### Summary of effective hole mass and minimum direct gap for crystals of two elements

We calculated the effective hole mass and minimum direct gap of 8 crystals of two elements with optB88-vdW, using VASP, and the results are given below. The mean atomic mass was derived from the formula rather than computed.

| crystal | hole mass (mₑ) | minimum direct gap (eV) | mean atomic mass (u) |
|---|---|---|---|
| Si3Ge2 (R-3m) | 0.146 | 0.883 | 45.90 |
| AlSb (zinc blende) | 0.164 | 1.252 | 74.37 |
| HfSe2 (CdI2 type) | 0.296 | 1.422 | 112.14 |
| ZnS (zinc blende) | 0.358 | 1.967 | 48.72 |
| CaSe (rock salt) | 0.403 | 2.984 | 59.52 |
| CaS (rock salt) | 0.502 | 3.160 | 36.07 |
| MgS (rock salt) | 0.513 | 3.796 | 28.18 |
| TiO2 (I4_1/amd) | 1.466 | 2.390 | 26.62 |

Of all entries, the minimum direct gap was largest for MgS (3.796 eV) and smallest for Si3Ge2 (0.883 eV). Crystals with a larger minimum direct gap mostly had a larger effective hole mass as well. CaS and TiO2 went against this. CaS had the larger minimum direct gap, 3.160 eV against 2.390 eV, but its effective hole mass, 0.502 mₑ, was smaller than the 1.466 mₑ of TiO2. Averaged over the 3 crystals that contain sulfur, the minimum direct gap was 2.974 eV, compared with 1.786 eV for the others.